**Maximum atomic spin moments of crystals that contain sulfur**

Using VASP at the HSE06 level, we obtain the maximum atomic spin moments for 13 crystals that contain sulfur. The table below summarizes them. All structures enter these calculations after a prior relaxation with PBEsol. We derive the mean atomic mass from the formula alone, not from the calculations.

\begin{tabular}{lrr}
\hline
crystal & max. spin moment of an atom (μB) & mean atomic mass (u) \\
\hline
MnHgSeS (P3m1) & 4.48 & 92 \\
VSn3Se2S6 (C2) & 1.12 & 63 \\
Fe2HgS4 (spinel) & 1.16 & 63 \\
V2HgS4 (spinel) & 1.91 & 62 \\
Mn4Se3S (P-43m) & 4.53 & 61 \\
Co3Ge2S2 (R-3m) & 0.46 & 55 \\
MnGeS2 (P4/mmm) & 4.42 & 48 \\
ZrVS4 (Pc) & 1.35 & 45 \\
Na2FeSnS4 (I-42m) & 3.46 & 44 \\
MnS (wurtzite) & 4.52 & 43 \\
MnS2 (Pa-3) & 1.13 & 40 \\
MnS2 (Pnnm) & 1.30 & 40 \\
Cr4AlCuS8 (F-43m) & 3.03 & 40 \\
\hline
\end{tabular}

The maximum atomic spin moment does not follow the mean atomic mass in any evident way here. A mean maximum atomic spin moment of 3.40 μB characterizes the 6 crystals that contain manganese, compared with 1.78 μB for the others.